Below are the volume per atom, density and minimum direct gap of 12 crystals of space group R3m. They come from RPBE calculations in SIESTA. Do not count the mean atomic mass among the results. You can work it out from the formula.

```
crystal       volume per atom (Å³)  density (g/cm³)  minimum direct gap (eV)  mean atomic mass (u)
MgHgTeSe                     33.86             5.29                    0.178                107.87
CsLaNF                       24.17             5.24                    1.799                 76.21
Mg2Zn3Cd2Se7                 27.33             4.44                    1.082                 73.03
GaIn3P4                      26.13             4.27                    0.393                 67.26
MgZnSeS                      24.42             3.41                    2.041                 50.18
BaTiO3                       13.95             5.55                    3.311                 46.64
Mg4Se3S                      27.32             2.78                    2.650                 45.77
Al8As5P3                     23.17             3.06                    1.912                 42.71
Al5As3P2                     23.14             3.03                    1.980                 42.16
MgZn3SnO6                    12.65             5.19                    0.287                 39.56
MgZn3GeO6                    12.00             4.89                    0.316                 35.37
ScAlN2                       12.84             3.23                    3.180                 24.99
```

Start with the extremes. MgHgTeSe has the largest volume per atom in the table, at 33.86 Å³. MgZn3GeO6 has the smallest, at 12.00 Å³. The volume per atom and the mean atomic mass tend to rise together in this table. A crystal with a larger volume per atom will most often have a higher mean atomic mass. A few may break the pattern. Here is a case that breaks the rule. Mg4Se3S has a volume per atom of 27.32 Å³, CsLaNF one of 24.17 Å³. So the volume per atom is larger for Mg4Se3S. Its mean atomic mass is 45.77 u, though, and that is lower than 76.21 u for CsLaNF. The mean volume per atom is 12.87 Å³ for the 3 crystals that contain oxygen. It is 24.71 Å³ for the others in the table.